# Computed elastic constant C13, shear modulus, minimum direct gap and elastic constant C11 for a set of crystals that contain oxygen

The following table gives calculated values for the elastic constant C13, shear modulus, minimum direct gap and elastic constant C11 of 12 crystals that contain oxygen. The calculations were carried out in CP2K 2026.2 with LDA.

```
crystal    structure  C13 (GPa)  shear modulus (GPa)  minimum direct gap (eV)  C11 (GPa)
Al3GaO6           R3        123                144.0                      5.0     463.65
AlInO3           R3c         92                108.0                      2.4     394.40
AlInCdO4         R3m        135                 36.3                      1.1     227.14
ScAlBi2O6      P-6m2        134                 51.9                      1.4     204.07
KSbO3            R-3         35                 36.4                      2.9     176.79
ZnSeO4        I4_1/a         59                 23.4                      2.4     170.44
Ca4P2O        I4/mmm         33                 49.0                      1.3     156.96
BiClO         P4/nmm         48                 35.1                      2.7     146.48
PbO           P4/nmm         16                 20.0                      2.1     136.34
CaH2O2         P-3m1         21                 25.6                      4.2     120.08
GaNO4            I-4         55                 24.5                      5.0      97.91
BSbO4            I-4         35                 21.0                      3.1      83.99
```

Of the crystals in the table, AlInCdO4 has the highest elastic constant C13, 135 GPa, and PbO has the lowest, 16 GPa. The table suggests a connection between elastic constant C11 and elastic constant C13. Crystals with a higher elastic constant C11 usually show a higher elastic constant C13 as well.

Not every crystal fits this picture. For Ca4P2O the elastic constant C11 is 156.96 GPa, which is higher than the 97.91 GPa of GaNO4, but for GaNO4 the elastic constant C13 is 55 GPa, and that of Ca4P2O, 33 GPa, is lower. It is useful to divide the table into two groups. For the 4 crystals that contain aluminium, the mean elastic constant C13 is 121 GPa. For the other crystals it is 38 GPa.